**The density, mean nearest-neighbour distance and formation energy of crystals of space group P2_13**

UPET 0.3.1 was used to compute the density, mean nearest-neighbour distance and formation energy of 7 crystals of space group P2_13 with PET-MAD-S 1.6. The table collects the results. The mean atomic mass is simply worked out from the chemical formula, not from the calculations.

```
crystal  density (g/cm³)  mean nearest-neighbour distance (Å)  formation energy (eV/atom)  mean atomic mass (u)
AlPt              12.675                               2.6058                       -1.11                111.03
BaPtSi             8.010                               2.6458                       -1.09                120.17
BaPtGe             8.525                               2.7057                       -1.03                135.01
BaPtSn             8.182                               2.8216                       -0.96                150.37
BaPtPb             9.207                               2.9016                       -0.76                179.87
MoSi               7.268                               2.4435                       -0.37                 62.02
MoSn               9.568                               2.7125                        0.31                107.33
```

The mean atomic mass and the mean nearest-neighbour distance tend to rise together. Where the mean atomic mass is higher, the mean nearest-neighbour distance is usually larger too. Not every crystal fits. BaPtSi has a higher mean atomic mass than MoSn, 120.17 u against 107.33 u. Yet its mean nearest-neighbour distance is smaller, 2.6458 Å against 2.7125 Å.